### Band gap, volume per atom and maximum atomic spin moment of crystals that contain oxygen

What follows is a table of 10 crystals that contain oxygen together with their band gap, volume per atom and maximum atomic spin moment, each value calculated with PBE in VASP 6.6.1.

```
crystal	band gap (eV)	volume per atom (Å³)	max. spin moment of an atom (μB)
HfCoO3 (R3c)	0.4	11.5	2.46
VCrS2O2 (Cmmm)	0.0	13.2	2.53
YMn2O4 (R-3m)	0.0	12.9	4.37
MnZn2CdO4 (P3m1)	0.0	13.8	4.29
Ti3VO8 (P2/m)	0.0	10.5	0.96
CoO (Cmc2_1)	0.0	11.4	2.19
Y2MnNiO6 (P-6m2)	0.0	12.5	3.49
NbFeSn2O6 (Pmm2)	0.2	14.4	3.89
LuMnCoO4 (R3m)	0.0	12.2	3.62
NiWO4 (P2/c)	0.6	10.9	1.55
```

Comparing the columns shows that a larger volume per atom mostly accompanies a larger maximum atomic spin moment, even if the pattern has exceptions. A counterexample appears with YMn2O4 and NbFeSn2O6: with 4.37 μB against 3.89 μB, YMn2O4 has the larger maximum atomic spin moment, and still its volume per atom is smaller, at 12.9 Å³ compared with 14.4 Å³. The largest volume per atom in this set belongs to NbFeSn2O6 (14.4 Å³), and the smallest volume per atom belongs to Ti3VO8 (10.5 Å³). PBE usually gives volumes slightly larger than measured, and so densities slightly too low. These calculations leave open whether all the crystals can be made, since some of them have so far existed only on paper.